# Table: mean nearest-neighbour distance and elastic constant C13 of crystals that contain cadmium

This table holds mean nearest-neighbour distance and elastic constant C13 of 14 crystals that contain cadmium, each computed with PET-OMAD-S using UPET.

| crystal | structure | mean nearest-neighbour distance (Å) | C13 (GPa) |
|---|---|---|---|
| MgCd3SeS3 | R3m | 2.4940 | 40.97 |
| RbCdSb | P4/nmm | 3.1766 | 12.89 |
| Cd6As3P | R-3m | 2.6816 | 45.61 |
| Sc2Cd2P2C | P-6m2 | 2.3843 | 45.30 |
| Zn5CdSe6 | P3m1 | 2.4543 | 35.48 |
| La2CdPtGe2 | P-6m2 | 2.7662 | 51.23 |
| CdPbTe2 | P3m1 | 2.8846 | 22.61 |
| Zn2CdHgSe2S2 | P3m1 | 2.4030 | 41.54 |
| ZnCdSe2 | P-4m2 | 2.4993 | 47.97 |
| HgCdTe2 | P-4m2 | 2.8163 | 35.16 |
| CaLi10Cd | P6/mmm | 2.8970 | 9.01 |
| CdHg3TeS3 | P3m1 | 2.5641 | 38.35 |
| BeCdSi2As4 | I-4 | 2.3434 | 53.07 |
| CdHgTeSe | P3m1 | 2.6935 | 31.11 |

In most cases a larger mean nearest-neighbour distance comes with a lower elastic constant C13. La2CdPtGe2 and Zn5CdSe6 run against this: La2CdPtGe2 has the larger mean nearest-neighbour distance (2.7662 Å against 2.4543 Å), yet its elastic constant C13 is higher, 51.23 GPa against 35.48 GPa.